# Crystals that contain platinum: densities of states near the Fermi level

We calculated the densities of states near the Fermi level of 16 crystals that contain platinum with vdW-DF-cx, using SIESTA, and the results are listed below. We did not relax the structures with the same method. They had already been relaxed with PBEsol. Unlike the other columns, the mean atomic mass is taken from the formula and not from the calculations.

| crystal | mean atomic mass (u) | DOS within 0.2 eV of the Fermi level (states/eV per atom) |
|---|---|---|
| PtSi (Pnma) | 111.6 | 0.230 |
| PdPtSiGe (Pm) | 100.6 | 0.244 |
| GaPt2Sb (Pmn2_1) | 145.4 | 0.255 |
| ZrPt3Si3Ge (Pm) | 104.2 | 0.440 |
| LuPtSn2 (P4/mmm) | 151.9 | 0.460 |
| LuGa2Pt (P4/mmm) | 127.4 | 0.482 |
| Ta3PtSi4 (Pm) | 106.3 | 0.497 |
| LuIn2Pt (P4/mmm) | 149.9 | 0.537 |
| Zr2NiPt (Amm2) | 109.1 | 0.604 |
| CoNiPt (Imm2) | 104.2 | 0.954 |
| Fe6AuPt (P4/mmm) | 90.9 | 0.996 |
| Fe4Co2NiPt (Cmmm) | 74.4 | 1.066 |
| Fe6CuPt (P4/mmm) | 74.2 | 1.177 |
| FePt (CsCl type) | 125.5 | 1.405 |
| NiPt (WC type) | 126.9 | 1.732 |
| CoPt (CsCl type) | 127.0 | 1.763 |

Among these crystals, CoPt has the highest density of states near the Fermi level (1.763 states/eV per atom) and PtSi the lowest (0.230 states/eV per atom). Sorting by density of states near the Fermi level does not bring any clear order into mean atomic mass for this set. Crystals that contain silicon (4 of them) have a mean density of states near the Fermi level of 0.353 states/eV per atom, whereas the other crystals average 0.953 states/eV per atom.

These results say nothing about whether each crystal can be made. A few of them exist only on paper.